**Comparing crystals that contain phosphorus by mean nearest-neighbour distance and Young's modulus**

This page gives calculated mean nearest-neighbour distance and Young's modulus for 8 crystals that contain phosphorus. The calculations were done in VASP at the PBEsol level.

```
crystal     structure  mean nearest-neighbour distance (Å)  Young's modulus (GPa)
Al3Ga3AsP5       P3m1                                2.370                  117.9
Li4Zn4SbP3      P-43m                                2.505                  109.5
LiCu2P2        I4/mmm                                2.365                  106.7
Al2In2AsP3         Pm                                2.440                   93.1
Al5Sb4P          Imm2                                2.552                   79.4
NaMgP          P4/nmm                                2.690                   58.9
Sr3PCl3         Pm-3m                                2.979                   58.4
NaSnP          P6_3mc                                2.711                   51.5
```

The mean nearest-neighbour distance ranges from 2.365 Å for LiCu2P2 up to 2.979 Å for Sr3PCl3. On the whole, the Young's modulus and the mean nearest-neighbour distance move in opposite directions: a higher Young's modulus tends to come with a smaller mean nearest-neighbour distance. Al3Ga3AsP5 and LiCu2P2 go the other way. Although the Young's modulus of Al3Ga3AsP5 (117.9 GPa) is higher than that of LiCu2P2 (106.7 GPa), the mean nearest-neighbour distance of Al3Ga3AsP5 (2.370 Å) is larger than that of LiCu2P2 (2.365 Å).